This table contains calculated values of minimum optical phonon frequency, volume per atom and maximum zone-centre phonon frequency without LO shift for 9 crystals of space group P4/mmm that contain nitrogen. All calculations were done in the unnamed code using PBEsol.

| crystal | min. optical phonon at Γ (cm⁻¹) | volume per atom (Å³) | max. phonon at Γ, no LO shift (cm⁻¹) |
|---|---|---|---|
| Zr2AsN | -132 | 16.054 | 358.2 |
| YScN2 | -147 | 12.835 | 526.5 |
| Sc3InN4 | 120 | 11.525 | 613.7 |
| Zr2HfTiN4 | 166 | 11.172 | 551.9 |
| Sc3GaN4 | 32 | 10.789 | 679.0 |
| Sc3AlN4 | 99 | 10.550 | 739.1 |
| Y2Al5GaN8 | -225 | 10.356 | 816.3 |
| NbMo3N4 | -326 | 10.039 | 575.1 |
| GaAlN2 | 224 | 8.866 | 641.3 |

Crystals with a higher maximum zone-centre phonon frequency without LO shift mostly have a smaller volume per atom. This does not hold for Sc3GaN4 and NbMo3N4: Sc3GaN4 has the higher maximum zone-centre phonon frequency without LO shift of the two, 679.0 cm⁻¹ compared with 575.1 cm⁻¹, while its volume per atom of 10.789 Å³ is larger than the 10.039 Å³ of NbMo3N4. Averaged over the 3 crystals that contain aluminium, the volume per atom is 9.924 Å³, compared with 12.069 Å³ for the remaining crystals. The volume per atom increases steadily along Sc3AlN4 10.550 Å³, Sc3GaN4 10.789 Å³, Sc3InN4 11.525 Å³, in which a single element is replaced by the heavier members of its group. The volume per atom is largest for Zr2AsN (16.054 Å³) and smallest for GaAlN2 (8.866 Å³).

Negative entries in the phonon table represent imaginary frequencies, which show that the structure is not stable in the form given.